## Table of formation energy and lattice parameter a for crystals of space group P3m1 that contain selenium

Below are the formation energy and lattice parameter a for 18 crystals of space group P3m1 that contain selenium. I computed every value with PBE+D3(BJ) in VASP 6.6.1.

| crystal | formation energy (eV/atom) | a (Å) |
|---|---|---|
| Nb3VSe8 | -0.8125 | 3.40 |
| Ti5Te4Se5S | -0.9852 | 3.54 |
| Ta2Nb2Te3Se5 | -0.6352 | 3.48 |
| Mo2TeSe | 0.0784 | 3.21 |
| Bi2PSe3 | -0.1812 | 4.02 |
| HfW3Te2Se6 | -0.5359 | 3.42 |
| HfTiSn3Se5S5 | -0.7939 | 3.68 |
| GaTlTeSe | -0.2000 | 4.09 |
| Ta2Mo2TeSe7 | -0.6758 | 3.38 |
| GaIn3Se4 | -0.4787 | 3.96 |
| Hf4Te2Se5S | -1.2438 | 3.73 |
| BiSb5Se6 | -0.2495 | 4.11 |
| V2W2TeSe7 | -0.5532 | 3.32 |
| Re4Te3Se5 | 0.0292 | 3.33 |
| TiSnSe4 | -0.6936 | 3.68 |
| ZrHfNbSe6 | -1.1399 | 3.63 |
| GaAuSb2Se5 | -0.2370 | 3.97 |
| Bi4P2Te5Se | -0.0843 | 4.18 |

- I find no clear relation between the formation energy and the lattice parameter a in this table.
- Bi4P2Te5Se has the largest lattice parameter a in the table (4.18 Å), and Mo2TeSe has the smallest lattice parameter a (3.21 Å).
- Averaged over the 3 crystals that contain bismuth, the lattice parameter a is 4.10 Å. For the rest it is 3.59 Å.

These calculations don't tell me whether all of these crystals can actually be made. Some exist only on paper.